## Calculated density of states near the Fermi level and volume per atom of crystals of space group R-3m

Using GPAW 26.7.0 and PBE, we obtained the density of states near the Fermi level and volume per atom of 7 crystals of space group R-3m, listed in the table that follows. The mean atomic mass needs no calculation beyond the formula of each crystal.

```
crystal  DOS within 0.2 eV of the Fermi level (states/eV per atom)  mean atomic mass (u)  volume per atom (Å³)
LiCu                                                         0.340                    35                 13.01
CoNiSi4                                                      0.194                    38                 13.07
Zn                                                           0.283                    65                 15.46
Ga2TeS                                                       0.456                    75                 21.99
HfTaSi2                                                      0.542                   104                 18.14
HgAsSe2                                                      0.480                   108                 23.76
CuAuTe2                                                      0.515                   129                 22.59
```

Crystals with a larger volume per atom tend to have a higher mean atomic mass as well, though not necessarily without exceptions. The trend does not hold for Ga2TeS and HfTaSi2. Although the volume per atom of Ga2TeS is larger (21.99 Å³ versus 18.14 Å³), its mean atomic mass (75 u) is lower than that of HfTaSi2 (104 u).